Point defects in crystals that contain oxygen: maximum gap near the Fermi level and maximum atomic spin moment

What follows is a table of maximum gap near the Fermi level and maximum atomic spin moment for 8 point defects in crystals that contain oxygen, all of it calculated with r2SCAN in VASP.

```
crystal	crystal structure	defect	max. gap near the Fermi level (eV)	max. spin moment of an atom (μB)
Al2CO	P-6m2	P-doped, cell of 32 atoms	0.74	0.071
K3TaO8	I-42m	Hf-doped, cell of 48 atoms	3.68	0.113
BaTiO3	P4mm	O vacancy (next to 2 Ti), cell of 29 atoms	1.91	0.323
MgAl2O4	spinel	Ge-doped, cell of 56 atoms	3.91	0.349
GeSn3O8	Pmmm	P-doped, cell of 24 atoms	0.30	0.361
ZrO2	Pca2_1	12.5% Ca	3.54	0.435
CoCO3	R-3c	12.5% B	1.24	2.789
MnHO2	P2_1/c	O vacancy (4-fold site), cell of 31 atoms	0.82	4.273
```

Knowing the maximum atomic spin moment of a crystal in this table does not help much in guessing its maximum gap near the Fermi level. Ge-doped MgAl2O4 has the largest maximum gap near the Fermi level here (3.91 eV), while P-doped GeSn3O8 sits at the other end with 0.30 eV.